Listed here are 8 crystals that contain tellurium and their formation energy, Young's modulus and mean nearest-neighbour distance, each value calculated by GPAW 26.7.0 with r2SCAN.

| crystal | formation energy (eV/atom) | Young's modulus (GPa) | mean nearest-neighbour distance (Å) |
|---|---|---|---|
| AgInTe2 (P-4m2) | -0.367 | 38.93 | 2.79 |
| Cd2TeSe (Pmn2_1) | -0.645 | 40.72 | 2.70 |
| AlCd2AgTe4 (I-42m) | -0.503 | 42.26 | 2.70 |
| AlCd2AuTe4 (I-42m) | -0.459 | 45.51 | 2.70 |
| TaTe4 (P4/mcc) | -0.287 | 59.38 | 2.89 |
| TaNbTe8 (P422) | -0.329 | 60.11 | 2.89 |
| CdTe (rock salt) | -0.391 | 62.07 | 3.03 |
| GeTe (rock salt) | -0.001 | 107.86 | 2.98 |

Young's modulus tends to be higher where mean nearest-neighbour distance is larger. One exception: the mean nearest-neighbour distance of AgInTe2 is larger than that of AlCd2AgTe4, 2.79 Å against 2.70 Å, yet its Young's modulus, 38.93 GPa, is lower than 42.26 GPa. The highest Young's modulus belongs to GeTe (107.86 GPa), the lowest Young's modulus to AgInTe2 (38.93 GPa).